We calculated the density and product of resistivity and mean free path of 13 crystals of three elements with PBE, using VASP 6.6.1, and collected the results in the table below.

| crystal | density (g/cm³) | resistivity × mean free path (×10⁻¹⁶ Ω m²) |
|---|---|---|
| MgTiB4 (Immm) | 3.540 | 12.87 |
| Al3CuAg (R3m) | 5.322 | 10.67 |
| ZrCo2Si2 (I4/mmm) | 6.507 | 12.60 |
| TiTaAl2 (I4/mmm) | 7.152 | 10.70 |
| LaCo2Ge2 (I4/mmm) | 7.733 | 14.01 |
| FeCo2Ni (P4/mmm) | 8.706 | 6.77 |
| HfCo2Si2 (I4/mmm) | 8.772 | 12.41 |
| MgPtSb (half-Heusler) | 8.847 | 11.99 |
| TaVN2 (P3m1) | 9.077 | 24.77 |
| HfNbC2 (R-3m) | 10.355 | 10.64 |
| Ta2VN3 (P-6) | 11.600 | 31.38 |
| CdAg2Au (P3m1) | 11.672 | 10.10 |
| FeNiPt2 (P4/mmm) | 15.236 | 8.50 |

The values gave no indication of a clear link between the density and the product of resistivity and mean free path.